Density, longitudinal speed of sound and Poisson's ratio of crystals that contain tin

For 17 crystals that contain tin, the table gives the density, longitudinal speed of sound and Poisson's ratio as calculated in MACE 0.3.16 at the MACE-MPA-0 level.

| crystal | structure | density (g/cm³) | longitudinal speed of sound (km/s) | Poisson's ratio |
|---|---|---|---|---|
| SiGe2SnO8 | P-1 | 5.8 | 8.11 | 0.249 |
| Ge2Sn5C3 | R3m | 6.1 | 3.56 | 0.409 |
| SiSnS4 | P2 | 2.9 | 3.22 | 0.364 |
| Ni3Sn2Bi2 | Cm | 9.9 | 3.52 | 0.318 |
| La3Sn | Cu3Au type | 6.9 | 3.18 | 0.248 |
| SnSiO4 | Pnc2 | 5.7 | 6.06 | 0.318 |
| La8Sn5Pb | I-4 | 6.7 | 3.18 | 0.238 |
| ZnSnSe2 | R-3m | 6.1 | 3.64 | 0.364 |
| BaTiSnPbO6 | Imm2 | 6.6 | 4.01 | 0.264 |
| GeSnS4 | P222_1 | 3.2 | 3.22 | 0.231 |
| Ag3Pd3Sn2 | P-6m2 | 10.3 | 3.60 | 0.373 |
| LaSnPb2 | P4/mmm | 9.4 | 2.91 | 0.324 |
| Sn4Te3S5 | R3m | 5.0 | 3.11 | 0.267 |
| TaSnC2 | P-4m2 | 8.6 | 4.34 | 0.359 |
| Mg3SnSe4 | Pm-3m | 4.6 | 4.57 | 0.293 |
| WSiSn | Cmcm | 11.2 | 5.19 | 0.250 |
| TiSi2Ge4SnO16 | Pmm2 | 5.5 | 8.43 | 0.246 |

In this table the density and the Poisson's ratio show no clear relation. Ge2Sn5C3 has the highest Poisson's ratio in the table, 0.409, and GeSnS4 has the lowest Poisson's ratio, 0.231.

The calculations do not tell us if every crystal here can be made. Some of them have not been made and exist only on paper.